Computed values of volume per atom, formation energy and density of states near the Fermi level for crystals that contain tantalum

The table lists the volume per atom, formation energy and density of states near the Fermi level of 12 crystals that contain tantalum, as calculated with r2SCAN in VASP. Unlike the other columns, the mean atomic mass is not calculated but taken from the formula.

| crystal | structure | volume per atom (Å³) | formation energy (eV/atom) | mean atomic mass (u) | DOS within 0.2 eV of the Fermi level (states/eV per atom) |
|---|---|---|---|---|---|
| TaAl2W3Mo2 | C2 | 15.612 | -0.1825 | 122.3 | 0.3 |
| TiTaNb2N4 | P4mm | 10.458 | -1.3443 | 58.8 | 0.4 |
| TaW6 | C2/m | 16.207 | -0.0504 | 183.4 | 0.3 |
| Ta3Nb3Al2 | Pmm2 | 17.404 | -0.1921 | 109.4 | 1.3 |
| Ta2WCN2 | P-6m2 | 10.801 | -0.7530 | 97.6 | 0.2 |
| Ti2TaRu4W | P4/mmm | 14.931 | -0.4016 | 108.1 | 1.2 |
| TaAgW2 | Cmm2 | 16.706 | 0.2368 | 164.1 | 0.5 |
| Ta2VC3 | P-3m1 | 10.469 | -0.6502 | 74.8 | 0.4 |
| TaNb | P4/nmm | 18.050 | -0.0010 | 136.9 | 1.4 |
| HfTaSiO6 | Imm2 | 9.663 | -2.7224 | 53.7 | 0.1 |
| TaWSi2Ge2 | P4mm | 14.745 | -0.1510 | 94.4 | 0.2 |
| TaNbN2 | P-3m1 | 10.817 | -1.1302 | 75.5 | 0.3 |

Among these crystals, the volume per atom of TaNb is the largest, at 18.050 Å³. That of HfTaSiO6 is the smallest, at 9.663 Å³. The table shows a tendency for the mean atomic mass to be higher in crystals whose volume per atom is larger. An exception is found in Ta3Nb3Al2 and TaW6: although the volume per atom of Ta3Nb3Al2 is larger (17.404 Å³ against 16.207 Å³), its mean atomic mass is lower than that of TaW6 (109.4 u against 183.4 u).